**The substitution energy, change in volume per atom and distance to the site's neighbours of point defects in crystals that contain germanium from calculation**

The substitution energy, change in volume per atom and distance to the site's neighbours reported here for 10 point defects in crystals that contain germanium are calculated values. I obtained them with PET-OMat-S, as implemented in UPET, and list them in the table.

| crystal | crystal structure | defect | substitution energy (eV) | change in volume (%) | mean distance to neighbours (Å) |
|---|---|---|---|---|---|
| Ge3N4 | P31c | Si-doped, cell of 28 atoms | −2.344 | −1.431 | 1.7648 |
| SiGe3O8 | C2/m | Sb-doped, cell of 48 atoms | 4.209 | 2.842 | 1.9821 |
| Si14GeSn | P-42m | As-doped, cell of 32 atoms | 0.337 | 0.411 | 2.4575 |
| Si2GeN4 | P2_1/m | C-doped, cell of 28 atoms | 3.417 | 1.226 | 1.8046 |
| PdIrGe | P4/nmm | Co-doped, cell of 24 atoms | −0.069 | −1.558 | 2.6937 |
| Si2Ge3Sn | Imm2 | Sb-doped, +2.4% biaxial strain in the (001) plane, cell of 30 atoms | 0.423 | 1.085 | 2.7300 |
| ZnCu2GeSe4 | I-42m | Mg-doped, cell of 32 atoms | −1.351 | 2.250 | 2.5703 |
| Si4Ge2SnC3 | P3m1 | P-doped, cell of 30 atoms | 0.399 | 4.436 | 2.2386 |
| HfGeO4 | Cmmm | Al-doped, cell of 24 atoms | −1.782 | −0.099 | 1.9722 |
| Si5Ge3 | P3m1 | Sb-doped, cell of 32 atoms | 0.752 | 1.982 | 2.6182 |

The calculated distance to the site's neighbours is smallest for Si-doped Ge3N4, with 1.7648 Å, and largest for Sb-doped Si2Ge3Sn, with 2.7300 Å. The substitution energy and the distance to the site's neighbours show no consistent relation across these crystals.

The reported defect energies apply to neutral defects and use the pure elements as the source and sink of atoms.